Below are bulk modulus, longitudinal speed of sound and shear modulus of 14 crystals of four elements. None of the values is measured. They were computed in the unnamed plane-wave code with r2SCAN. Mean atomic mass is derived from the formula. It is not an output of the calculations.

```
crystal	structure	bulk modulus (GPa)	longitudinal speed of sound (km/s)	mean atomic mass (u)	shear modulus (GPa)
Ti4Fe8Sn3C	Pm-3m	212.9	6.501	63	104
TaNbW2Si8	P-1	207.9	7.182	72	176
Nb3Al2WC2	P3m1	194.9	6.761	68	125
WMoSiGe3	Amm2	193.0	6.447	88	165
Cs2TaNbO6	P4/mmm	188.3	6.874	64	127
TiNbAlMo	F-43m	173.4	6.100	66	57
AlGa2In3N6	P3m1	163.2	6.511	50	75
Zr5HfAl2N2	Amm2	148.1	6.383	72	98
LiLuRhSb	F-43m	110.4	4.385	102	57
Ga4In2As3P3	P1	73.1	5.168	69	44
GaInAsP	I2_12_12_1	70.6	4.988	73	40
GaIn5SbP5	P3m1	63.1	4.641	77	31
BaSrLi2Bi2	P-3m1	30.2	3.297	109	24
NaH3SO5	Cc	28.4	4.655	14	14
```

For bulk modulus, Ti4Fe8Sn3C leads with 212.9 GPa. NaH3SO5 comes last with 28.4 GPa. The trend is positive. A higher shear modulus usually comes with a higher bulk modulus. WMoSiGe3 and Ti4Fe8Sn3C form an exception. WMoSiGe3 has a higher shear modulus (165 GPa against 104 GPa). Its bulk modulus is lower all the same (193.0 GPa against 212.9 GPa).